For 15 crystals that contain germanium, the table gives the volume per atom and density as calculated with PBEsol in VASP 6.6.1. Mean atomic masses are obtained from the formulas, independently of any calculation.

| crystal | structure | mean atomic mass (u) | volume per atom (Å³) | density (g/cm³) |
|---|---|---|---|---|
| Si3GeSnC3 | Cm | 39.0 | 13.770 | 4.70 |
| Ta3Co3SiGe2 | P-62m | 99.2 | 13.486 | 12.22 |
| CaZn2Ge2 | P4/nmm | 63.2 | 18.822 | 5.58 |
| LaMn2Ge2 | I4/mmm | 78.8 | 17.461 | 7.49 |
| GePb4TeSe4 | R3m | 134.5 | 27.906 | 8.00 |
| Si7Ge4C3 | Imm2 | 37.4 | 15.775 | 3.93 |
| Ti3GeO8 | C222 | 28.7 | 11.201 | 4.25 |
| ZrHfGe2O6 | P4/mmm | 51.1 | 13.503 | 6.28 |
| TaWSi2Ge2 | Cm | 94.4 | 14.632 | 10.71 |
| TaGaGeC | P3m1 | 83.8 | 15.803 | 8.81 |
| Ca6GeSnO2 | P4/mmm | 46.4 | 21.129 | 3.65 |
| TiNiWMoGe8 | Pm | 80.6 | 15.733 | 8.51 |
| Si2Ge5C | P3m1 | 53.9 | 19.211 | 4.66 |
| ScGaSiGeO7 | P1 | 29.8 | 11.321 | 4.37 |
| SiGe | Iba2 | 50.4 | 19.247 | 4.34 |

The highest density belongs to Ta3Co3SiGe2 (12.22 g/cm³), the lowest density to Ca6GeSnO2 (3.65 g/cm³). Crystals with a higher mean atomic mass mostly have a higher density as well. Ca6GeSnO2 and ScGaSiGeO7 run against this tendency. Ca6GeSnO2 has the higher mean atomic mass, 46.4 u against 29.8 u, but its density, 3.65 g/cm³, is lower than the 4.37 g/cm³ of ScGaSiGeO7. Density equals mean atomic mass over volume per atom. For Ca6GeSnO2 the mean atomic mass is larger than for ScGaSiGeO7, but the volume per atom is also larger, 21.129 Å³ against 11.321 Å³, and by a greater factor. Hence Ca6GeSnO2 is the less dense crystal.